**Net spin moment per atom and formation energy in a set of crystals of space group Cmcm that contain germanium**

We calculated the net spin moment per atom and formation energy of 7 crystals of space group Cmcm that contain germanium with PBE+U, using VASP, and the results are collected in the table. Unlike the other columns, the mean atomic mass needs no calculation beyond the chemical formula.

\begin{tabular}{lrrr}
\hline
crystal & net moment per atom (μB) & formation energy (eV/atom) & mean atomic mass (u) \\
\hline
BaVGe2O7 & 0.091 & -2.482 & 40.50 \\
SrMnGe2O7 & 0.000 & -2.155 & 36.35 \\
LiNiGeO4 & 0.316 & -1.739 & 28.89 \\
Gd3Al2Pt4Ge2 & 1.973 & -0.875 & 131.94 \\
GdRu2GeB & 1.466 & -0.467 & 88.57 \\
Eu2Ag2Ge3 & 2.024 & -0.444 & 105.36 \\
EuGa2Ge4 & 1.003 & -0.230 & 83.13 \\
\hline
\end{tabular}

The highest formation energy in the table belongs to EuGa2Ge4, at −0.230 eV/atom, and the lowest to BaVGe2O7, at −2.482 eV/atom. The formation energy and the net spin moment per atom tend to move together. A higher formation energy usually comes with a larger net spin moment per atom, but not in every case.

One exception is EuGa2Ge4 compared with Gd3Al2Pt4Ge2. Although the formation energy of EuGa2Ge4 is higher, at −0.230 eV/atom against −0.875 eV/atom, its net spin moment per atom of 1.003 μB is smaller than the 1.973 μB of Gd3Al2Pt4Ge2. If we separate out the 3 crystals that contain oxygen, their mean formation energy is −2.125 eV/atom, against −0.504 eV/atom for the rest. Whether all of these crystals can be made is not something such calculations reveal. Some of them exist only on paper.